Calculated net spin moments per atom for 6 crystals with the Heusler structure. Method PBEsol, program FLEUR. Mean atomic mass: taken from the formula, not computed.

```
crystal  net moment per atom (μB)  mean atomic mass (u)
Hf2CoPd                     0.121                130.58
MnCo2Sn                     1.254                 72.88
FeCo2Si                     1.286                 50.45
FeCo2Ge                     1.332                 61.59
FeCo2Sn                     1.383                 73.11
MnFeRh2                     2.152                 79.15
```

Of all entries, MnFeRh2 has the largest net spin moment per atom and Hf2CoPd the smallest (2.152 μB and 0.121 μB). Mean atomic mass versus net spin moment per atom: no discernible pattern. Down the group, net spin moment per atom rises at each step: FeCo2Si 1.286 μB, FeCo2Ge 1.332 μB, FeCo2Sn 1.383 μB.